For 9 crystals that contain indium, the effective hole mass and density were calculated with r2SCAN using VASP and are given below.

```
crystal,hole mass (mₑ),density (g/cm³)
AlIn4P5 (R3m),0.22,4.3
Ga5InN6 (Cm),0.46,6.3
In2Se3 (P6_1),1.11,5.2
Ga4InSb4P (I-4),0.08,5.4
ScAl3In2N6 (P3m1),0.67,4.8
AlInSbP (P3m1),0.21,4.4
InBN2 (R3m),0.36,6.0
AlIn4Sb5 (Cm),0.07,5.3
In6AsP5 (Cm),0.16,4.9
```

The density ranges from 4.3 g/cm³ for AlIn4P5 to 6.3 g/cm³ for Ga5InN6. The density does not follow the effective hole mass in any clear way here. Of the crystals in the table, 4 contain aluminium. Their mean density is 4.7 g/cm³, while the others average 5.6 g/cm³.